Electron affinity, minimum direct gap and ionisation energy of films with (10-10) faces

The table below gives the calculated electron affinity, minimum direct gap and ionisation energy of 13 films with (10-10) faces, obtained with HSE06 in VASP 6.6.1. All structures were relaxed with PBEsol before these calculations.

```
crystal	crystal structure	film	electron affinity (eV)	minimum direct gap (eV)	ionisation energy (eV)
MgO(10-10)	wurtzite	11.4 Å	2.19	4.49	6.5
Sc2GaInO6(10-10)	P-3m1	8.7 Å	3.39	3.58	6.8
ZnS(10-10)	–	10 Å, S at the surface	3.10	3.53	6.6
Al2S3(10-10)	R-3c	7.0 Å	3.70	3.30	6.9
AlInO3(10-10)	P6_3/mmc	8.5 Å	3.86	3.05	6.8
SnC(10-10)	wurtzite	12.3 Å, H-capped	2.33	2.63	5.0
MgZnSe2(10-10)	P6_3mc	10.6 Å	4.18	2.50	6.7
ZnO(10-10)	wurtzite	11.2 Å	4.44	2.49	6.9
CdSe(10-10)	wurtzite	14.9 Å	4.26	1.96	6.2
InP(10-10)	wurtzite	7.2 Å	3.64	1.92	5.6
LiSbTe2(10-10)	P-3m1	14.8 Å	4.01	1.33	5.2
HgS(10-10)	P6_3mc	10.8 Å	4.75	0.78	5.5
Sn3Se2S(10-10)	P-3m1	10.8 Å	4.11	0.53	4.6
```

On the whole, the electron affinity is smaller where the minimum direct gap is larger. One exception is MgZnSe2(10-10), whose minimum direct gap of 2.50 eV is larger than the 1.92 eV of InP(10-10), whilst its electron affinity, 4.18 eV, is larger than 3.64 eV. Splitting the table, the 4 crystals that contain oxygen give a mean minimum direct gap of 3.40 eV, the remainder 2.05 eV.